**Table of calculated band gaps: crystals that contain bromine**

Using VASP with optB86b-vdW, we calculated the band gaps of 12 crystals that contain bromine. The table summarizes the values. Structural relaxation was done in advance with PBEsol, and these calculations start from the relaxed structures. The mean atomic mass in the table is not a result of the calculations. It follows directly from the formula.

```
crystal      structure  band gap (eV)  mean atomic mass (u)
Rb4TiPtBr12      P-3m1            1.3                  85.8
Cs2SnPbIBr5       Pmmm            0.7                 111.8
Ca4SbBr2N        I-4m2            1.4                  57.0
CsPbBr3           Pnma            2.8                 116.0
Rb2CaSnIBr5       Pmmm            1.1                  85.6
Rb4PtSnBr12      P-3m1            1.3                  89.7
Rb4HfPtBr12      P-3m1            1.4                  93.0
Rb2SnBr6         Fm-3m            1.1                  85.5
GaAgBrN            R3m            0.0                  67.9
MnNiBr4         P4/nbm            0.0                  72.2
Rb2SrSnIBr5       Pmmm            1.2                  90.4
KHBr2           I4/mcm            4.5                  50.0
```

In this table, the band gap and the mean atomic mass show no clear relation to each other. Whether all of these crystals can be made is not something these calculations can tell. Some of them are known only on paper.